**Computed band gap and formation energy in crystals of space group Pm that contain nitrogen**

For this exercise I calculated the band gap and formation energy of 12 crystals of space group Pm that contain nitrogen with r2SCAN, running the unnamed code, and collected the results in the table below. The mean atomic mass column is taken from the formula, not from the calculations.

```
crystal	band gap (eV)	mean atomic mass (u)	formation energy (eV/atom)
Al6In2As5N3	0.000	51	-0.562
AlIn5Sb4N2	0.000	93	0.007
Hf5WMo2N8	0.000	86	-1.252
TiTa2CN2	0.000	75	-1.051
HfW2MoN4	0.000	87	-0.707
Sc4AlGaIn4N10	2.176	44	-0.938
TiSi2Ge3N8	2.486	31	-0.731
Ga7BN8	2.660	38	-0.644
ZrSi2Ge3N8	2.787	34	-0.688
HfSi2Ge3N8	2.910	40	-0.711
HfSi4GeN8	3.305	34	-1.072
Si3Ge3N8	3.871	30	-0.709
```

- I see a tendency for band gap and mean atomic mass to move in opposite directions, with some exceptions.
- Compare HfSi2Ge3N8 with TiSi2Ge3N8: with band gap values of 2.910 eV and 2.486 eV, the band gap of HfSi2Ge3N8 is larger. Its mean atomic mass, however, is higher, at 40 u against 31 u.
- I find a steady rise in the band gap along TiSi2Ge3N8 2.486 eV, ZrSi2Ge3N8 2.787 eV, HfSi2Ge3N8 2.910 eV, a series in which just one element moves down a group.